# Crystals that contain lithium: computed densities

We look at 13 crystals that contain lithium in this table. The densities were calculated with PBE, using VASP 6.6.1. No calculation is behind the mean atomic mass. You can read it off the formula. Volumes from PBE are usually a little larger than measured ones. The densities are therefore slightly too low.

```
crystal,mean atomic mass (u),density (g/cm³)
LiHf3Si (P4mm),114,7.810
LiRu2 (P6/mmm),70,8.350
Li3Ta2O (P6/mmm),66,7.203
LiMg2Sn2 (P-3m1),59,3.887
LiRu (Fd-3m),54,7.050
Li4LuAl2 (F-43m),37,3.162
SrLi3 (P6_3/mcm),27,1.575
Li3ZrN (P6/mmm),25,2.942
LiAl4O (P4/mmm),22,1.229
Li2V (I4/mmm),22,2.229
Li4Cl (P-62m),13,0.769
LiH2 (I4/m),3,0.438
LiH5 (P3m1),2,0.648
```

The density spans a range from 0.438 g/cm³ for LiH2 to 8.350 g/cm³ for LiRu2. Compare the density with the mean atomic mass. On the whole, a higher density comes with a higher mean atomic mass. Take LiRu2 and LiHf3Si. The density of LiRu2 is higher, 8.350 g/cm³ against 7.810 g/cm³. But its mean atomic mass is lower, 70 u against 114 u. Heavier atoms do not always mean a denser crystal. In LiHf3Si, the volume per atom is 24.26 Å³, compared with 13.86 Å³ in LiRu2. That larger volume is why LiHf3Si ends up less dense than LiRu2, despite its heavier atoms.